Below are minimum direct gaps of 9 crystals of space group Cc. None of the values is measured. They were computed in GPAW with HSE06@PBE. Before these calculations, each structure was relaxed with PBEsol. Mean atomic mass is derived from the formula. It is not an output of the calculations.

| crystal | mean atomic mass (u) | minimum direct gap (eV) |
|---|---|---|
| BaPI | 98.40 | 0.886 |
| Ga2SeS2 | 56.51 | 2.064 |
| Si5GeN8 | 23.22 | 5.717 |
| Ga2Se3 | 75.27 | 1.950 |
| BaSeS | 82.79 | 1.958 |
| SnCO4 | 32.45 | 4.278 |
| In3AsP2 | 80.22 | 0.960 |
| Ga3P2N | 47.52 | 1.976 |
| AlIn2As3 | 80.23 | 1.054 |

The minimum direct gap spans from 0.886 eV for BaPI to 5.717 eV for Si5GeN8. The minimum direct gap and the mean atomic mass tend to move in opposite directions. Crystals with a larger minimum direct gap mostly have a lower mean atomic mass. BaSeS and In3AsP2 form an exception. BaSeS has a larger minimum direct gap (1.958 eV against 0.960 eV). Its mean atomic mass is higher all the same (82.79 u against 80.22 u). Of the crystals listed, 3 contain phosphorus. On average, their minimum direct gap is 1.274 eV. For the others it is 2.837 eV. By minimum direct gap, BaSeS and Ga3P2N are almost equal, at 1.958 eV and 1.976 eV. By mean atomic mass, they are not, at 82.79 u and 47.52 u.